For 11 crystals of space group P3m1 that contain nitrogen, the density and mean nearest-neighbour distance are given in the following table. The values were obtained from calculations with PET-MAD-S 1.6+D3(BJ) in UPET.

```
crystal,density (g/cm³),mean nearest-neighbour distance (Å)
AlGa2In3N6,6.3,1.9987
AlGaIn2N4,6.1,1.9842
TiPbN2,7.0,2.0083
ZnGeN2,6.0,1.8643
AlBPN,3.0,1.7742
AlBN2,3.4,1.6395
ZnSnN2,6.6,2.0339
Al2GaN3,4.3,1.8982
GaInN2,6.6,1.9895
ZnSiN2,4.9,1.7716
Zn2NCl,4.6,2.0307
```

- The mean nearest-neighbour distance ranges from 1.6395 Å for AlBN2 to 2.0339 Å for ZnSnN2.
- As a rule, crystals with a higher density are seen to have a larger mean nearest-neighbour distance as well, although there are exceptions.
- Not all crystals follow the trend, as AlGaIn2N4 and Zn2NCl show. The density is higher for AlGaIn2N4 (6.1 g/cm³ versus 4.6 g/cm³), but the mean nearest-neighbour distance of AlGaIn2N4, 1.9842 Å, is smaller than that of Zn2NCl, 2.0307 Å.
- The series ZnSiN2 1.7716 Å, ZnGeN2 1.8643 Å, ZnSnN2 2.0339 Å shows what happens when one element is moved down its group of the periodic table: the mean nearest-neighbour distance increases at every step.